Below are volume per atom and minimum optical phonon frequency of 12 crystals of three elements, all computed with vdW-DF-cx using VASP.

```
crystal         structure  volume per atom (Å³)  min. optical phonon at Γ (cm⁻¹)
AlGaRu2            P4/mmm                  13.4                            145.5
CdSnS2             P4/mmm                  21.8                             52.9
AlGaIr2            P4/mmm                  13.7                             90.0
TiGeO3   cubic perovskite                  11.4                           −234.9
AlGaNi2           Heusler                  11.8                            160.8
Zn2TeS                R3m                  23.8                             45.2
ZrHfO4              P-4m2                  11.0                            101.3
GaInSe2            P4/mmm                  22.8                             50.2
HfSnO4              P-4m2                  11.3                             33.5
LaNbO3   cubic perovskite                  13.4                            −33.0
MoTeS                 R3m                  20.8                            161.5
CdPbS2             P4/mmm                  23.0                             37.0
```

- With 161.5 cm⁻¹, MoTeS tops the table in minimum optical phonon frequency. At the bottom is TiGeO3, with −234.9 cm⁻¹.
- In this set, the minimum optical phonon frequency does not follow the volume per atom in any clear way.
- The 4 crystals that contain oxygen have a mean minimum optical phonon frequency of −33.3 cm⁻¹, the others one of 92.9 cm⁻¹.
- With almost equal volumes per atom of 11.4 Å³ and 11.3 Å³, TiGeO3 and HfSnO4 still differ clearly in minimum optical phonon frequency: −234.9 cm⁻¹ against 33.5 cm⁻¹.

Negative frequencies in the table denote imaginary modes, so the structure is not stable in this form.